Crystals that contain nitrogen: elastic constant C44, transverse speed of sound, formation energy and elastic constant C13

What follows is a table of 12 crystals that contain nitrogen, each given with its elastic constant C44, transverse speed of sound, formation energy and elastic constant C13. None of these figures was measured: they come from calculations with PET-OMat-S, carried out in UPET.

```
crystal	C44 (GPa)	transverse speed of sound (km/s)	formation energy (eV/atom)	C13 (GPa)
Zr3TaN4 (R-3m)	164.3	3.66	-1.602	199.9
Zr4HfC2N3 (R-3m)	157.9	4.26	-1.506	139.7
Nb4WCN4 (R3m)	146.8	3.21	-0.641	241.2
Nb6MoN7 (R-3m)	144.8	2.67	-0.786	248.1
Hf2CrCN2 (P3m1)	140.1	3.51	-1.145	131.5
Hf3Si3N8 (R-3m)	122.7	4.12	-1.081	122.1
Al3PN2 (I-4m2)	101.8	5.06	-0.941	115.4
Zr4Ta2CN5 (P3m1)	91.2	3.53	-1.134	169.8
MgSnN2 (P-4m2)	86.4	3.58	-0.385	91.5
InBi2N3 (P-3m1)	59.5	2.29	0.602	99.5
CrFeN2 (P-4m2)	54.9	2.79	-0.355	174.4
YGaIn3N5 (R3m)	26.0	2.57	-0.316	80.5
```

Among these crystals, InBi2N3 has the highest formation energy, at 0.602 eV/atom, and Zr3TaN4 the lowest, at −1.602 eV/atom. A higher elastic constant C44 usually goes along with a lower formation energy, although the pattern is not strict. The trend fails for Nb4WCN4 against Zr4Ta2CN5: Nb4WCN4 leads in elastic constant C44 (146.8 GPa against 91.2 GPa), but its formation energy is higher (−0.641 eV/atom against −1.134 eV/atom).